This table holds mean nearest-neighbour distance and density for 13 crystals that contain arsenic. The values come from MACE-MPA-0 calculations run in MACE 0.3.16. Unlike the other columns, the mean atomic mass comes from the formula and was not calculated.

| crystal | mean nearest-neighbour distance (Å) | density (g/cm³) | mean atomic mass (u) |
|---|---|---|---|
| In4SbAs3 (Cm) | 2.703 | 5.3 | 100.73 |
| TaNbAs4 (P2/c) | 2.617 | 8.7 | 95.59 |
| In6Sb2As2PN (P1) | 2.484 | 5.6 | 93.94 |
| ZrPtAs2Cl2 (P2/m) | 2.525 | 6.1 | 84.51 |
| BaCu2As2 (I4/mmm) | 2.680 | 6.5 | 82.85 |
| Al2GaAs3 (I-4m2) | 2.477 | 4.1 | 58.08 |
| Ag3AsO4 (P-43n) | 1.993 | 6.3 | 57.82 |
| Al2Ga2As3P (Amm2) | 2.434 | 4.1 | 56.14 |
| KGeAsCl2 (P-6m2) | 2.714 | 2.8 | 51.51 |
| ZnSiAsP (I2_12_12_1) | 2.343 | 4.0 | 49.84 |
| CdAs2O6 (P-31m) | 1.921 | 5.7 | 39.81 |
| Zn3As2O8 (C2/c) | 1.769 | 4.0 | 36.46 |
| B3AsP2 (P3m1) | 1.980 | 3.8 | 28.22 |

There is a tendency for the mean nearest-neighbour distance to be larger in crystals whose mean atomic mass is higher. In6Sb2As2PN and KGeAsCl2 go against this. The mean atomic mass is 93.94 u for In6Sb2As2PN and 51.51 u for KGeAsCl2, while the mean nearest-neighbour distance is 2.484 Å for In6Sb2As2PN and 2.714 Å for KGeAsCl2, so In6Sb2As2PN has the smaller mean nearest-neighbour distance despite its higher mean atomic mass. For the mean nearest-neighbour distance, the two ends of the table are Zn3As2O8 at 1.769 Å and KGeAsCl2 at 2.714 Å.